This page collects the formation energies of 17 crystals of two elements, as calculated with PBE in VASP. The mean atomic mass was worked out from the formula of each crystal, not from the calculations.

```
crystal     structure  formation energy (eV/atom)  mean atomic mass (u)
Al3O4            Imma                       −2.57                 20.71
Rb2As3           Fmmm                       −0.42                 79.14
Ga2Au    antifluorite                       −0.24                112.14
RbAu5          P6/mmm                       −0.20                178.39
NbZn3      Cu3Au type                       −0.15                 72.26
Sn4As3           R-3m                       −0.07                 99.94
RhRe           P4/mmm                       −0.06                144.56
Ni2Pt            C2/m                       −0.05                104.16
Cu5Pt          P4/mmm                       −0.04                 85.47
Li5Mg           P-62m                       −0.03                  9.83
Mn7Co            Pmmm                        0.00                 55.44
GeSn         wurtzite                        0.04                 95.67
Pb2Bi          P6/mmm                        0.10                207.79
Si5Sn3           Pmm2                        0.16                 62.07
Hg3Sb2          Pn-3m                        0.22                169.06
Si7C5            P3m1                        0.46                 21.39
Au4C3            R-3m                        1.59                117.70
```

Set against each other, the mean atomic mass and the formation energy of these crystals show no clear connection. The formation energy ranges from −2.57 eV/atom for Al3O4 up to 1.59 eV/atom for Au4C3.